**Maximum atomic spin moment and distance to the site's neighbours of point defects in crystals that contain indium**

Below, 11 point defects in crystals that contain indium are listed together with their maximum atomic spin moment and distance to the site's neighbours. All values were obtained from calculations with r2SCAN+rVV10 in the unnamed code.

| crystal | crystal structure | defect | max. spin moment of an atom (μB) | mean distance to neighbours (Å) |
|---|---|---|---|---|
| In2SiGeO7 | Cm | Al-doped, cell of 44 atoms | 0.38 | 1.7690 |
| Ba2In2O5 | Ima2 | P-doped, cell of 36 atoms | 0.47 | 2.4528 |
| ScInO3 | R3c | Ce-doped, cell of 40 atoms | 0.84 | 2.3692 |
| Al4GaInN6 | Cm | C-doped, cell of 48 atoms | 0.38 | 1.9979 |
| Ga2InP3 | I-4m2 | Pb-doped, cell of 30 atoms | 0.10 | 2.6700 |
| AlInP2 | P-4m2 | Pb-doped, cell of 32 atoms | 0.09 | 2.6870 |
| AlGaIn2O6 | R3 | Hg-doped, cell of 40 atoms | 0.19 | 2.2307 |
| Mg2InAgTe4 | I-42m | Pb-doped, cell of 40 atoms | 0.12 | 2.9954 |
| InSe | R3m | 25% Au | 0.00 | 2.6085 |
| CrIn2TeO8 | Cmmm | N-doped, cell of 24 atoms | 1.82 | 1.6258 |
| ScAlGaInO6 | R3 | Hg-doped, cell of 40 atoms | 0.18 | 2.2368 |

A larger distance to the site's neighbours is in general accompanied by a smaller maximum atomic spin moment. An exception is formed by P-doped Ba2In2O5 and Hg-doped AlGaIn2O6: P-doped Ba2In2O5 has the larger distance to the site's neighbours (2.4528 Å against 2.2307 Å), yet its maximum atomic spin moment is larger (0.47 μB against 0.19 μB). A further exception is formed by Pb-doped Mg2InAgTe4 and InSe with 25% Au: Pb-doped Mg2InAgTe4 has the larger distance to the site's neighbours of the two (2.9954 Å against 2.6085 Å), yet its maximum atomic spin moment is larger than that of InSe with 25% Au (0.12 μB against 0.00 μB). Among the crystals listed, N-doped CrIn2TeO8 has the largest maximum atomic spin moment, at 1.82 μB, and InSe with 25% Au the smallest, at 0.00 μB.